Below are the elastic constant C13, elastic constant C44, shear modulus and minimum optical phonon frequency of 8 crystals of three elements. All values come from calculations with PET-OMat-S in UPET.

```
crystal    structure  C13 (GPa)  C44 (GPa)  shear modulus (GPa)  min. optical phonon at Γ (cm⁻¹)
Zn6Se5S         P3m1         31      23.56                27.46                            32.77
BaLi4N2     I4_1/amd         14       3.53                17.08                            37.80
HfCr4C5         R-3m        169     159.17               128.71                            46.18
TiTa2Mo3      P4/mmm        151      12.29                29.12                            57.99
InCuPd2         P3m1         92      41.52                28.95                            63.92
Al2Cu3Ru3       R-3m        124      39.93                43.92                           106.56
Y2Sc3N5       I4/mmm         86     135.05               130.82                           118.38
HfTa2C3       I4/mmm        117     158.61               188.74                           135.30
```

With 135.30 cm⁻¹, the minimum optical phonon frequency of HfTa2C3 is the highest in the table. The minimum optical phonon frequency of Zn6Se5S, 32.77 cm⁻¹, is the lowest. There is a general trend in the table. When the minimum optical phonon frequency is higher, the shear modulus is in most cases higher as well. The trend does not hold for InCuPd2 and HfCr4C5. Although InCuPd2 has the higher minimum optical phonon frequency, 63.92 cm⁻¹ compared with 46.18 cm⁻¹, its shear modulus of 28.95 GPa is lower than that of HfCr4C5, 128.71 GPa.